# Mean nearest-neighbour distance, longitudinal speed of sound and formation energy of crystals that contain gallium from calculation

For 15 crystals that contain gallium, the table reports mean nearest-neighbour distance, longitudinal speed of sound and formation energy. All entries come from PBE calculations run in the unnamed plane-wave code.

\begin{tabular}{lrrrr}
\hline
crystal & structure & mean nearest-neighbour distance (Å) & longitudinal speed of sound (km/s) & formation energy (eV/atom) \\
\hline
Sc4GaN5 & I4/mmm & 2.198 & 9.030 & -1.48 \\
GaAlN2 & P-4m2 & 1.923 & 8.444 & -0.89 \\
ScGa2N3 & P6\_3mc & 1.993 & 7.062 & -0.79 \\
Ga5In3N8 & P3m1 & 1.998 & 6.287 & -0.16 \\
GaInN2 & P-4m2 & 2.039 & 6.112 & -0.11 \\
Ga3In2P5 & C2 & 2.425 & 5.383 & -0.35 \\
Al2Ga3As4P & R3m & 2.450 & 5.344 & -0.42 \\
GaAlAs2 & P-4m2 & 2.482 & 5.214 & -0.42 \\
GaIn2P3 & Cm & 2.467 & 5.006 & -0.28 \\
Ca3Al2GaSb & Imm2 & 2.868 & 4.892 & -0.49 \\
Al3Ga3Sb2As4 & Cm & 2.514 & 4.833 & -0.31 \\
Sr6GaN5 & P6\_3/mcm & 2.370 & 4.734 & -0.58 \\
GaCd2CuS4 & I-42m & 2.390 & 4.564 & -0.60 \\
GaInAs2 & R3m & 2.537 & 4.204 & -0.27 \\
GaIn4Bi5 & I-4m2 & 2.922 & 2.692 & 0.02 \\
\hline
\end{tabular}

Sorting by longitudinal speed of sound shows a tendency: the higher the longitudinal speed of sound, the smaller the mean nearest-neighbour distance, with some departures. GaAlAs2 and Sr6GaN5 run against this tendency: GaAlAs2 has the higher longitudinal speed of sound of the two (5.214 km/s against 4.734 km/s), yet its mean nearest-neighbour distance is larger (2.482 Å against 2.370 Å). The comparison of GaIn2P3 with GaCd2CuS4 runs against the tendency too: longitudinal speed of sound is 5.006 km/s for GaIn2P3 and 4.564 km/s for GaCd2CuS4, so GaIn2P3 has the higher longitudinal speed of sound, but mean nearest-neighbour distance is 2.467 Å for GaIn2P3 and 2.390 Å for GaCd2CuS4, which makes it larger for GaIn2P3. Values of longitudinal speed of sound range from 2.692 km/s for GaIn4Bi5 up to 9.030 km/s for Sc4GaN5.